## Crystals of space group Ibam that contain oxygen and their lattice parameter b and band gap

We calculated the lattice parameter b and band gap of 7 crystals of space group Ibam that contain oxygen with PBE, using VASP, and the results are listed below.

| crystal | b (Å) | band gap (eV) |
|---|---|---|
| Ba2I2O | 14.0298 | 3.06 |
| ZnSnO3 | 11.3528 | 1.43 |
| ZnSiO3 | 11.0153 | 3.41 |
| ZnGeO3 | 10.0752 | 2.32 |
| KAuO5 | 9.8326 | 1.78 |
| CuAg3O2 | 9.2309 | 0.00 |
| Na2ZnO2 | 8.9647 | 1.40 |

- On the whole, a larger lattice parameter b goes with a larger band gap in this table. Expect some exceptions.
- Not every pair follows this. For ZnSnO3 the lattice parameter b is 11.3528 Å and the band gap is 1.43 eV. For ZnGeO3 they are 10.0752 Å and 2.32 eV. So the larger lattice parameter b here comes with the smaller band gap.
- Here the lattice parameter b goes up at some steps and down at others as one element moves down its group: ZnSiO3 11.0153 Å, ZnGeO3 10.0752 Å, ZnSnO3 11.3528 Å.
- Among these crystals, Ba2I2O has the largest lattice parameter b (14.0298 Å) and Na2ZnO2 the smallest (8.9647 Å).